# Volume per atom and minimum direct gap, crystals that contain phosphorus

Table lists 17 crystals that contain phosphorus with volume per atom and minimum direct gap, calculated with PBE in VASP. Note on mean atomic mass: derived from the formula only. The results do not establish that all these crystals can be prepared. Several may exist only on paper.

| crystal | structure | volume per atom (Å³) | mean atomic mass (u) | minimum direct gap (eV) |
|---|---|---|---|---|
| AlGa3In3P7 | R3m | 23.2 | 56.96 | 0.7 |
| Ga2InAsP2 | I-4m2 | 23.6 | 65.19 | 0.5 |
| Mg4Cu4AsP3 | P-43m | 17.0 | 43.27 | 0.5 |
| GaPSe4 | I-4 | 27.9 | 69.43 | 1.8 |
| In5AsP4 | I-4 | 27.0 | 77.29 | 0.2 |
| Li2Zn2AsP | R3m | 16.8 | 41.76 | 0.9 |
| GaB2P3 | Cmc2_1 | 14.4 | 30.71 | 0.5 |
| Ga5InAs3P3 | P3m1 | 23.2 | 65.09 | 0.5 |
| Ga8AsP7 | F-43m | 21.2 | 53.10 | 1.3 |
| BeIn2P2S | P-6m2 | 23.3 | 55.44 | 0.4 |
| Al7GaAs4P4 | Pmm2 | 22.2 | 42.64 | 1.3 |
| Li6LaYP4 | P2/m | 16.9 | 32.78 | 0.9 |
| Ga6AsP5 | Pmm2 | 21.3 | 54.01 | 1.2 |
| Na6AsPSe8 | P-4 | 25.5 | 54.73 | 0.7 |
| AlIn3As2P2 | Pmm2 | 26.4 | 72.90 | 0.4 |
| Al3BSbAs2P | Amm2 | 21.8 | 49.29 | 0.9 |
| Mg4PBr5 | P-62m | 29.1 | 52.77 | 2.1 |

Mg4PBr5 has the largest volume per atom in the table, 29.1 Å³. GaB2P3 has the smallest, 14.4 Å³. In most rows a larger volume per atom goes with a higher mean atomic mass. Mg4PBr5 vs Ga5InAs3P3: the volume per atom of Mg4PBr5 is larger (29.1 Å³ vs 23.2 Å³), its mean atomic mass lower (52.77 u vs 65.09 u). Contrary to the trend. Another exception: the volume per atom of Al7GaAs4P4 is larger than that of Ga8AsP7 (22.2 Å³ vs. 21.2 Å³), yet the mean atomic mass of Al7GaAs4P4 is lower (42.64 u vs. 53.10 u).